Films with (100) faces that contain phosphorus: minimum direct gap, ionisation energy and electron affinity

We use PySCF to calculate, with LDA, the minimum direct gap, ionisation energy and electron affinity of 6 films with (100) faces that contain phosphorus. The table collects the results. The structures come from an earlier relaxation with PBEsol.

| crystal | crystal structure | film | minimum direct gap (eV) | ionisation energy (eV) | electron affinity (eV) |
|---|---|---|---|---|---|
| Al2InAs2P(100) | I-4m2 | 8.1 Å | 1.3 | 5.3 | 4.3 |
| In2PN(100) | – | 8 Å, P at the surface | 0.9 | 5.6 | 4.7 |
| Al2InAsP2(100) | Imm2 | 8.0 Å | 1.5 | 5.7 | 4.4 |
| In4SbPN2(100) | – | 8 Å, Sb at the surface | 1.0 | 5.3 | 4.3 |
| In4AsPN2(100) | – | 8 Å, As at the surface | 0.9 | 5.4 | 4.6 |
| Al5As4P(100) | Imm2 | 6.0 Å | 0.5 | 5.6 | 5.4 |

Of all entries, Al2InAsP2(100) shows the largest minimum direct gap (1.5 eV), while Al5As4P(100) shows the smallest minimum direct gap (0.5 eV). Crystals with a larger minimum direct gap mostly have a smaller electron affinity. Al2InAsP2(100) and In4SbPN2(100) break the tendency. The minimum direct gap is larger for Al2InAsP2(100) (1.5 eV, against 1.0 eV), while the electron affinity is larger for Al2InAsP2(100) (4.4 eV, against 4.3 eV).